Listed below are 13 crystals that contain vanadium with their formation energy, density and volume per atom. The values were calculated in SevenNet at the SevenNet-l3i5 level. No calculation was needed for the mean atomic mass, which followed from the formula.

| crystal | structure | formation energy (eV/atom) | density (g/cm³) | volume per atom (Å³) | mean atomic mass (u) |
|---|---|---|---|---|---|
| BaSrV2S6 | P-6m2 | −1.3131 | 3.95 | 21.83 | 51.9 |
| Li2NbVS6 | R3 | −0.8294 | 3.12 | 18.62 | 35.0 |
| TaV3P4 | Cm | −0.8251 | 6.66 | 14.27 | 57.2 |
| V3W | P4/mmm | −0.0855 | 9.94 | 14.06 | 84.2 |
| NbVSiC | R3m | −0.5248 | 5.95 | 12.82 | 46.0 |
| V2FeRu | P4/mmm | −0.2461 | 8.42 | 12.76 | 64.7 |
| VFeNiGe | F-43m | −0.1935 | 8.30 | 11.91 | 59.5 |
| VCo2NiSi2 | Pmn2_1 | −0.5386 | 6.73 | 11.67 | 47.3 |
| TaNbVC3 | I4mm | −0.5137 | 9.30 | 10.73 | 60.1 |
| Nb2VN3 | C2/m | −0.9334 | 7.50 | 10.28 | 46.5 |
| TiTaVC3 | Imm2 | −0.6704 | 8.55 | 10.22 | 52.6 |
| VW3CN3 | P3m1 | −0.3186 | 13.48 | 10.11 | 82.1 |
| HfV2CN2 | P3m1 | −1.0404 | 9.00 | 9.86 | 53.4 |

Crystals with a higher formation energy mostly had a higher mean atomic mass as well. NbVSiC and HfV2CN2 went against this. With a formation energy of −0.5248 eV/atom, NbVSiC exceeded HfV2CN2, at −1.0404 eV/atom, yet the mean atomic mass of NbVSiC was 46.0 u and thus lower than the 53.4 u of HfV2CN2.

The values for Li2NbVS6 and BaSrV2S6 did not follow the tendency either. The formation energy was −0.8294 eV/atom for Li2NbVS6 and −1.3131 eV/atom for BaSrV2S6, so it was higher for Li2NbVS6, and yet the mean atomic mass of Li2NbVS6, at 35.0 u, was lower than the 51.9 u of BaSrV2S6. For Li2NbVS6 the formation energy was −0.8294 eV/atom and the mean atomic mass 35.0 u. For TaV3P4 the formation energy was almost the same, −0.8251 eV/atom, while the mean atomic mass was clearly different, 57.2 u.